Table of density of states near the Fermi level and Fermi velocity for crystals of space group Pmma

For 7 crystals of space group Pmma, the density of states near the Fermi level and Fermi velocity were computed with PBE, using FLEUR MaX-R8.1. The results are given in the table.

```
crystal  DOS within 0.2 eV of the Fermi level (states/eV per atom)  mean Fermi velocity (×10⁵ m/s)
SiC                                                            0.2                             7.7
PtMo                                                           0.7                             3.7
TiAu                                                           0.9                             3.0
TiPt                                                           1.0                             3.3
TiCu                                                           1.2                             2.5
TiPd                                                           1.2                             2.8
CuRh                                                           1.2                             2.6
```

The Fermi velocity and the density of states near the Fermi level tend to move in opposite directions here: a higher Fermi velocity usually comes with a lower density of states near the Fermi level. TiPt and TiAu go against this trend. TiPt has the higher Fermi velocity of the two (3.3 ×10⁵ m/s against 3.0 ×10⁵ m/s), yet its density of states near the Fermi level (1.0 states/eV per atom) is higher than that of TiAu (0.9 states/eV per atom). The mean density of states near the Fermi level is 1.1 states/eV per atom for the 4 crystals that contain titanium and 0.7 states/eV per atom for all others.